## Refractive index at 589 nm and median optical transition energy of crystals of two elements

In this exercise we look at 9 crystals of two elements. Their refractive index at 589 nm and median optical transition energy were calculated with HSE06+BSE, using VASP, and are listed in the table. Structures were not relaxed with the method used here but earlier, with HSE06. The mean atomic mass is not a result of the calculations. It follows directly from the formula.

| crystal | structure | refractive index at 589 nm | median optical transition energy (eV) | mean atomic mass (u) |
|---|---|---|---|---|
| Mg2C3 | Pnnm | 2.592 | 6.1 | 17 |
| SiC | zinc blende | 2.748 | 7.2 | 20 |
| SiC | P3m1 | 2.736 | 7.2 | 20 |
| MgO | rock salt | 1.796 | 10.4 | 20 |
| BP | zinc blende | 3.222 | 6.2 | 21 |
| TiO2 | I4_1/amd | 2.560 | 5.9 | 27 |
| BAs | zinc blende | 3.338 | 5.7 | 43 |
| MgSe | zinc blende | 2.448 | 5.3 | 52 |
| TeO2 | P4_12_12 | 2.516 | 5.8 | 53 |

The refractive index at 589 nm and the mean atomic mass show no clear relation in this table. A mean refractive index at 589 nm of 2.279 is found for the 3 crystals that contain magnesium, and one of 2.853 for the others.